For this part of the report, 10 crystals that contain tellurium were calculated with PBE in Quantum ESPRESSO 7.5, and their effective electron mass and minimum direct gap are given in the table. Before these calculations, all structures had been relaxed with PBEsol.

| crystal | electron mass (mₑ) | minimum direct gap (eV) |
|---|---|---|
| Pb3TeSeS (I4mm) | 0.432 | 0.4 |
| Zn2TeSe (P3m1) | 0.098 | 0.6 |
| CdPb3Te4 (R-3m) | 0.131 | 0.7 |
| CdTe (P6_3mc) | 0.064 | 0.8 |
| In2Te5 (I4/m) | 0.299 | 0.9 |
| B2Te5 (I4/m) | 0.356 | 0.9 |
| NaAlTe2 (I4/mcm) | 0.277 | 1.2 |
| LaMg2Te3F (P-6m2) | 0.359 | 1.5 |
| CaPbTe2 (R-3m) | 0.194 | 1.5 |
| Mg4TeSe3 (P3m1) | 0.196 | 1.7 |

Across the table, the minimum direct gap did not follow the effective electron mass in any clear way. The effective electron mass ranged from 0.064 mₑ for CdTe to 0.432 mₑ for Pb3TeSeS. With an effective electron mass of 0.356 mₑ, B2Te5 was almost level with LaMg2Te3F, which had 0.359 mₑ. The minimum direct gap of the two, however, was 0.9 eV and 1.5 eV, a clear difference.